For 10 crystals that contain potassium, the band gaps were calculated with PBEsol+D3(BJ), using GPAW, and the results are collected in the following table. Prior to these calculations, each crystal structure was relaxed with PBE. No calculation is needed for the mean atomic mass, which is determined by the formula of each crystal.

```
crystal    structure  mean atomic mass (u)  band gap (eV)
KTe2O6         Fd-3m                 43.37            0.0
K5Sr2P3       I4/mmm                 46.37            0.4
K2S3          Cmc2_1                 34.88            1.2
K2CuBiCl6      Fm-3m                 56.34            0.9
KTlF4         I4/mcm                 53.25            2.4
KAuF4         I4/mcm                 52.01            2.4
KLi2AuO2        I4mm                 46.99            2.6
K2CuBiI6       Fm-3m                111.21            0.3
K5SrCaP3       I-4m2                 41.61            0.4
K2CuBiBr6      Fm-3m                 83.01            0.5
```

When the mean atomic mass is compared with the band gap, no consistent pattern is found for these crystals. If K5Sr2P3 is compared with KLi2AuO2, the values of mean atomic mass, 46.37 u and 46.99 u, are seen to be close, while those of band gap, 0.4 eV and 2.6 eV, are not. For K2CuBiCl6 0.9 eV, K2CuBiBr6 0.5 eV, K2CuBiI6 0.3 eV, the band gap is seen to fall with each step down the group of the element that is varied. The largest band gap in the table is found for KLi2AuO2, at 2.6 eV, and the smallest band gap for KTe2O6, at 0.0 eV.